### The Fermi velocities of crystals of two elements, as calculated

Here are 8 crystals of two elements with their Fermi velocities, calculated with PBE using CP2K. The crystal structures were relaxed with PBEsol before these calculations. Only the mean atomic mass is not a result of the calculations, since it follows from the formula.

```
crystal   structure  mean Fermi velocity (×10⁵ m/s)  mean atomic mass (u)
MgRh      CsCl type                           5.737                    64
CoCu3         P-6m2                           4.747                    62
AlCo           C2/m                           2.792                    43
AgAu         P4/mmm                          12.027                   152
CuO        P4_2/mmc                           3.051                    40
Nb2W           Fmmm                           5.922                   123
TiPd3    Cu3Au type                           2.599                    92
LaPd3    Cu3Au type                           7.433                   115
```

Looking at Fermi velocity, AgAu comes out highest at 12.027 ×10⁵ m/s and TiPd3 lowest at 2.599 ×10⁵ m/s. Broadly speaking, a crystal with a higher Fermi velocity also has a higher mean atomic mass, but the pattern is not strict. Against this, CoCu3 has a higher Fermi velocity than TiPd3 (4.747 ×10⁵ m/s against 2.599 ×10⁵ m/s), while its mean atomic mass is lower: 62 u against 92 u.